Indium vacancies and their calculated maximum atomic spin moment and maximum gap near the Fermi level

For 10 indium vacancies we calculated the maximum atomic spin moment and maximum gap near the Fermi level with PBEsol in VASP, and the table collects the results.

```
crystal    crystal structure                                                                   defect  max. spin moment of an atom (μB)  max. gap near the Fermi level (eV)
TiInF4                 P-43m                                             In vacancy, cell of 23 atoms                              0.66                               3.415
ScInO3                   R-3                                             In vacancy, cell of 39 atoms                              0.42                               3.101
ScGa2InO6                 R3                                             In vacancy, cell of 39 atoms                              0.37                               2.853
ScAlIn2O6                 R3                               In vacancy (site 2 of 2), cell of 39 atoms                              0.36                               2.565
AlIn3O6                   R3                               In vacancy (site 3 of 3), cell of 39 atoms                              0.36                               1.623
Al2GaInN4                 Pm                                             In vacancy, cell of 31 atoms                              0.43                               1.263
AlInCdO4                  Cm  In vacancy, −1.6% biaxial strain in the (11-20) plane, cell of 27 atoms                              0.36                               1.254
InCuO2                  R-3m                                             In vacancy, cell of 27 atoms                              0.26                               0.969
AlInSbP                  R3m                                             In vacancy, cell of 27 atoms                              0.10                               0.412
In2CdO4                 Imma                               In vacancy (6-fold site), cell of 27 atoms                              0.27                               0.367
```

Of all the crystals here, the In vacancy in TiInF4 has the largest maximum atomic spin moment, at 0.66 μB, and the In vacancy in AlInSbP has the smallest, at 0.10 μB. In general, a larger maximum gap near the Fermi level comes with a larger maximum atomic spin moment in this table, with some exceptions. Not every pair fits. For the In vacancy in ScGa2InO6 the maximum gap near the Fermi level is 2.853 eV and for the In vacancy in Al2GaInN4 it is 1.263 eV, so the In vacancy in ScGa2InO6 is ahead there. Its maximum atomic spin moment, however, is smaller: 0.37 μB for the In vacancy in ScGa2InO6, 0.43 μB for the In vacancy in Al2GaInN4.